The table holds 7 crystals of space group R3. It lists their band gap and formation energy. VASP 6.6.1 was used to compute these with PBEsol. The column for mean atomic mass needs no calculation. It follows directly from the formula.

<table>
<tr><th>crystal</th><th>band gap (eV)</th><th>mean atomic mass (u)</th><th>formation energy (eV/atom)</th></tr>
<tr><td>Pd4Bi4TeSe3</td><td>0.00</td><td>135.51</td><td>-0.379</td></tr>
<tr><td>RhIr3Sb4Se4</td><td>0.92</td><td>123.54</td><td>-0.517</td></tr>
<tr><td>Ni3IrSi4</td><td>0.00</td><td>60.08</td><td>-0.557</td></tr>
<tr><td>Y2GaTlO6</td><td>1.60</td><td>54.79</td><td>-2.444</td></tr>
<tr><td>MnFeRuBiO6</td><td>0.00</td><td>51.68</td><td>-1.199</td></tr>
<tr><td>Sc2Ga3In3O12</td><td>2.49</td><td>41.78</td><td>-2.226</td></tr>
<tr><td>GaCuSi2O6</td><td>0.29</td><td>28.54</td><td>-2.103</td></tr>
</table>

The band gap mostly falls as the formation energy grows. A few crystals may break this pattern. Compare RhIr3Sb4Se4 with MnFeRuBiO6. The formation energy is higher for RhIr3Sb4Se4, at -0.517 eV/atom against -1.199 eV/atom. The band gap of RhIr3Sb4Se4, 0.92 eV, is nevertheless larger than that of MnFeRuBiO6, 0.00 eV.